### Calculated distance to the site's neighbours and change in volume per atom of point defects in crystals that contain selenium

Calculations with PBEsol, run in the unnamed code, provide the distance to the site's neighbours and change in volume per atom of the 9 point defects in crystals that contain selenium listed below.

```
crystal,crystal structure,defect,mean distance to neighbours (Å),change in volume (%)
Sn2Pb4Te5Se,P3m1,"Ge-doped, cell of 36 atoms",3.049,-1.234
SnSe,rock salt,12.5% Bi,2.991,0.781
Pb3SeS2,C2/m,16.7% Bi,2.923,-0.518
Mg2Hg2TeSe3,R3m,"Br-doped, cell of 32 atoms",2.913,1.692
AlGa2InSe6,R3,"Hg-doped, cell of 30 atoms",2.761,1.515
ZnCu2SiSe4,Pmn2_1,"In-doped, cell of 32 atoms",2.730,2.496
Zn2GaAgSe4,I-42m,"Sn-doped, cell of 32 atoms",2.676,2.367
PbSe,rock salt,"Mo-doped, cell of 32 atoms",2.668,-1.917
Cu3AsSe4,I-42m,"P-doped, cell of 32 atoms",2.241,-1.269
```

Of all the entries, Ge-doped Sn2Pb4Te5Se shows the largest distance to the site's neighbours (3.049 Å) and P-doped Cu3AsSe4 the smallest (2.241 Å). No clear relation between the change in volume per atom and the distance to the site's neighbours appears in this table.